# Substitution energy and density of states near the Fermi level of sulfur-doped crystals that contain nitrogen

Each row gives the substitution energy and density of states near the Fermi level of one of 12 sulfur-doped crystals that contain nitrogen, as calculated with r2SCAN in VASP.

```
crystal    crystal structure                     defect  substitution energy (eV)  DOS within 0.4 eV of the Fermi level (states/eV per atom)
Zr3CN                    R3c  S-doped, cell of 30 atoms                    -1.269                                                       0.54
Ti8CN3                 P-4m2  S-doped, cell of 24 atoms                     2.433                                                       0.51
Ti2N                I4_1/amd  S-doped, cell of 30 atoms                     2.652                                                       0.49
Ta2CN                 Cmc2_1  S-doped, cell of 32 atoms                     1.216                                                       0.48
Zr2HfTiN2               Amm2  S-doped, cell of 24 atoms                     1.198                                                       0.45
ZrHfTiN3                Imm2  S-doped, cell of 30 atoms                     2.324                                                       0.39
Sr3MnN3               P6_3/m  S-doped, cell of 28 atoms                    -0.861                                                       0.34
Ta4W2CN5                  Pm  S-doped, cell of 24 atoms                     2.969                                                       0.31
Zr3HfCN3                 R3m  S-doped, cell of 32 atoms                     1.930                                                       0.25
ZrHfCN                   R3m  S-doped, cell of 28 atoms                     0.440                                                       0.23
Al2PN                   R-3m  S-doped, cell of 28 atoms                    -0.895                                                       0.15
TaNbN2                  Imm2  S-doped, cell of 32 atoms                     2.681                                                       0.09
```

No clear link between density of states near the Fermi level and substitution energy appears here. The highest substitution energy in the table belongs to S-doped Ta4W2CN5 (2.969 eV), the lowest to S-doped Zr3CN (-1.269 eV). Defect energies: neutral defects, with atoms exchanged with the pure elements.